### The maximum zone-centre phonon frequency without LO shift and mean nearest-neighbour distance of crystals with the rock-salt structure

This table gives calculated values of the maximum zone-centre phonon frequency without LO shift and mean nearest-neighbour distance for 8 crystals with the rock-salt structure. The calculations were carried out with PBE+rVV10L in VASP 6.6.1.

```json
[
  {"crystal": "MgO", "max. phonon at Γ, no LO shift (cm⁻¹)": 383, "mean nearest-neighbour distance (Å)": 2.12},
  {"crystal": "HfN", "max. phonon at Γ, no LO shift (cm⁻¹)": 495, "mean nearest-neighbour distance (Å)": 2.26},
  {"crystal": "LaP", "max. phonon at Γ, no LO shift (cm⁻¹)": 161, "mean nearest-neighbour distance (Å)": 3.01},
  {"crystal": "NbN", "max. phonon at Γ, no LO shift (cm⁻¹)": 391, "mean nearest-neighbour distance (Å)": 2.20},
  {"crystal": "InN", "max. phonon at Γ, no LO shift (cm⁻¹)": 265, "mean nearest-neighbour distance (Å)": 2.35},
  {"crystal": "ZrN", "max. phonon at Γ, no LO shift (cm⁻¹)": 486, "mean nearest-neighbour distance (Å)": 2.29},
  {"crystal": "PbSe", "max. phonon at Γ, no LO shift (cm⁻¹)": 48, "mean nearest-neighbour distance (Å)": 3.09},
  {"crystal": "TiN", "max. phonon at Γ, no LO shift (cm⁻¹)": 517, "mean nearest-neighbour distance (Å)": 2.12}
]
```

The series TiN 2.12 Å, ZrN 2.29 Å, HfN 2.26 Å differs only in one element, taken from successive rows of the same group, and its mean nearest-neighbour distance changes direction along the way. As a rule, though not without exceptions, the crystals whose mean nearest-neighbour distance is larger are those whose maximum zone-centre phonon frequency without LO shift is lower. The comparison of HfN with MgO runs against this pattern. Although HfN has a larger mean nearest-neighbour distance (2.26 Å versus 2.12 Å), its maximum zone-centre phonon frequency without LO shift of 495 cm⁻¹ is higher than that of MgO (383 cm⁻¹).